Computed values of band gaps for crystals of space group Imm2 that contain oxygen

This table records the band gaps calculated for 9 crystals of space group Imm2 that contain oxygen. Quantum ESPRESSO was used with LDA throughout. All crystals were taken in structures that had already been relaxed with r2SCAN. The mean atomic mass in the table was not a result of the calculations but followed from the formula.

| crystal | band gap (eV) | mean atomic mass (u) |
|---|---|---|
| BaSrZr2O6 | 3.41 | 50.34 |
| HfTi2WO8 | 0.00 | 48.84 |
| Hf2TiVO8 | 0.00 | 48.65 |
| NaLaZr2O6 | 3.67 | 44.03 |
| HfTi2VO8 | 0.00 | 37.76 |
| TiWSi2O8 | 0.00 | 34.66 |
| MgAl2Ga2CdO8 | 2.82 | 32.72 |
| SiGeO4 | 4.15 | 27.45 |
| NaNO2 | 2.29 | 17.25 |

No clear relation between the band gap and the mean atomic mass was seen in this table. The 4 crystals that contain titanium had a mean band gap of 0.00 eV, the others one of 3.27 eV.